**Surface energy and mean nearest-neighbour distance for films that contain sulfur**

The data cover 14 films that contain sulfur. Their surface energy and mean nearest-neighbour distance were computed in UPET at the PET-OMAD-S level.

```
crystal            crystal structure    film  surface energy (J/m²)  mean nearest-neighbour distance (Å)
NiS(11-20)                 NiAs type   8.5 Å                   0.53                                 2.24
FeSbS(010)                    P2_1/c   8.8 Å                   1.01                                 2.25
CoMo2S4(100)                    C2/m  16.9 Å                   2.71                                 2.27
ZnS(10-10)                  wurtzite  16.4 Å                   0.46                                 2.29
TaS(11-20)                   WC type   4.9 Å                   1.24                                 2.46
Ge4SnTe2S3(11-20)                R3m   8.1 Å                   0.23                                 2.54
SnS(010)                        Pnma   4.0 Å                   0.32                                 2.56
CdPbSeS(11-20)                   R3m   8.2 Å                   0.36                                 2.60
Na2S(010)                       Pnma   6.5 Å                   0.48                                 2.66
SnPbSeS(11-20)                  P3m1   4.1 Å                   0.23                                 2.66
TlBiS2(11-20)                   R-3m   4.1 Å                   0.27                                 2.66
Pb3TeSeS(11-20)                 P3m1   4.3 Å                   0.25                                 2.80
KHgS(001)                       C2/m   7.1 Å                   0.16                                 2.80
SrS(001)                   rock salt   9.0 Å                   0.43                                 2.95
```

The mean nearest-neighbour distance mostly falls as the surface energy rises. Crystals with a higher surface energy usually show a smaller mean nearest-neighbour distance. SrS(001) and Ge4SnTe2S3(11-20) form an exception. The surface energy of SrS(001) is 0.43 J/m², against 0.23 J/m² for Ge4SnTe2S3(11-20). The mean nearest-neighbour distance of SrS(001) is 2.95 Å, which is larger than the 2.54 Å of Ge4SnTe2S3(11-20). The largest value of the surface energy is 2.71 J/m², for CoMo2S4(100). The smallest is 0.16 J/m², for KHgS(001).